For 6 crystals that contain zinc, we calculated the density and volume per atom with PBE, using the unnamed plane-wave code. The results are collected in the table that follows. The mean atomic mass was not computed in the calculations but derived from the formula.

```
crystal,structure,density (g/cm³),volume per atom (Å³),mean atomic mass (u)
ZnBe2O3,Cmmm,2.60,14.0,21.90
Zn2BeO3,Cmc2_1,5.09,10.2,31.29
MgZn2O3,I-4m2,4.58,12.3,33.84
ZnO,NiAs type,6.57,10.3,40.69
Zn2SiN,P6/mmm,4.55,15.8,43.21
ZnAl,rock salt,4.10,18.7,46.18
```

As a rule of thumb, the volume per atom runs against the density here. A crystal whose density is higher mostly has a volume per atom that is smaller. The tendency does not hold everywhere. Compared with Zn2BeO3, ZnO has a higher density (6.57 g/cm³ against 5.09 g/cm³) but a larger volume per atom (10.3 Å³ against 10.2 Å³). Of the two, ZnO is the denser even though its atoms take up more room. The explanation lies entirely in their mass: the atoms of ZnO weigh 40.69 u on average, against 31.29 u for Zn2BeO3.